## Calculated ionisation energy, minimum direct gap and electron affinity for films with (110) faces

Calculations with PBE+D3(BJ), performed in GPAW, provide the ionisation energy, minimum direct gap and electron affinity of the 17 films with (110) faces tabulated below. The geometries were not optimized with the present method. They had been relaxed with PBE in advance.

| crystal | crystal structure | film | ionisation energy (eV) | minimum direct gap (eV) | electron affinity (eV) |
|---|---|---|---|---|---|
| Al2O3(110) | C2/m | 8.6 Å | 6.429 | 3.3 | 3.21 |
| SiS2(110) | I-42d | 10.0 Å | 6.753 | 2.5 | 4.30 |
| LiCuH2(110) | I-42d | 7.5 Å | 4.207 | 1.9 | 2.60 |
| SiC(110) | zinc blende | 13.9 Å, H-capped | 5.062 | 1.7 | 3.39 |
| SiO2(110) | C222_1 | 13.2 Å | 6.501 | 1.6 | 4.88 |
| ZnTe(110) | zinc blende | 10.9 Å | 5.205 | 1.6 | 3.59 |
| BaS(110) | rock salt | 11.4 Å | 3.716 | 1.6 | 2.11 |
| GaN(110) | zinc blende | 9.6 Å | 5.786 | 1.6 | 4.26 |
| CdS(110) | zinc blende | 12.6 Å | 6.004 | 1.5 | 4.54 |
| LiZnP(110) | half-Heusler | 18.3 Å | 4.116 | 1.4 | 2.92 |
| AlSb(110) | zinc blende | 13.2 Å | 4.839 | 1.3 | 4.12 |
| InP(110) | zinc blende | 6.3 Å | 5.228 | 1.1 | 4.51 |
| SnSe2(110) | I-42d | 22.3 Å | 6.119 | 1.1 | 5.05 |
| GaBi(110) | zinc blende | 4.6 Å | 4.428 | 1.0 | 3.80 |
| InSb(110) | zinc blende | 9.4 Å | 4.574 | 0.7 | 3.86 |
| In2SbAs(110) | – | 9 Å, As at the surface | 4.616 | 0.7 | 3.97 |
| HgSe(110) | zinc blende | 15.5 Å | 5.246 | 0.2 | 5.09 |

In general, the electron affinity is larger where the ionisation energy is higher. A counterexample is provided by Al2O3(110) and AlSb(110). The former has the higher ionisation energy, 6.429 eV as opposed to 4.839 eV, but the smaller electron affinity, 3.21 eV as opposed to 4.12 eV. A comparison of group means shows that the 3 crystals that contain silicon average 6.105 eV in ionisation energy, and the others 5.037 eV.